Below are density, Debye temperature and bulk modulus of 19 crystals that contain sulfur. They come from Stillinger-Weber calculations run in LAMMPS.

| crystal | structure | density (g/cm³) | elastic Debye temperature (K) | bulk modulus (GPa) |
|---|---|---|---|---|
| Hg5Te4S | Imm2 | 8.090 | 144 | 47 |
| Zn5Cd2HgS8 | Pm | 4.838 | 314 | 83 |
| Hg3Te2S | I-4m2 | 8.046 | 152 | 49 |
| Zn5CdSe4S2 | R3 | 5.025 | 308 | 77 |
| Cd8TeSe4S3 | P3m1 | 5.471 | 268 | 55 |
| CdHg5Te3S3 | P3m1 | 7.588 | 165 | 51 |
| Hg2SeS | Pmc2_1 | 8.001 | 183 | 59 |
| Zn5CdTe2Se3S | Cm | 5.336 | 280 | 73 |
| Zn2HgSeS2 | P3m1 | 5.797 | 249 | 77 |
| Zn8TeSe3S4 | P3m1 | 4.747 | 317 | 91 |
| Hg6TeSe3S2 | Pm | 8.092 | 169 | 54 |
| Zn2CdHgS4 | Cm | 5.339 | 295 | 83 |
| ZnHg3Te2S2 | Cm | 7.421 | 181 | 61 |
| Hg3TeSeS | P3m1 | 8.098 | 157 | 51 |
| Cd2TeS | Pmn2_1 | 5.487 | 241 | 50 |
| Zn5HgTe5S | Cm | 6.010 | 216 | 63 |
| Hg4SeS3 | Pmm2 | 7.853 | 192 | 64 |
| CdS | zinc blende | 4.830 | 332 | 61 |
| Cd6TeS5 | C2 | 5.080 | 297 | 58 |

Sorting by the density roughly sorts the crystals by the Debye temperature in reverse. The tendency does not hold for Hg2SeS and CdHg5Te3S3. Hg2SeS has a higher density (8.001 g/cm³ vs. 7.588 g/cm³). Its Debye temperature is nonetheless higher (183 K vs. 165 K). The mean Debye temperature is 201 K among the 12 crystals that contain mercury. It is 292 K among the others.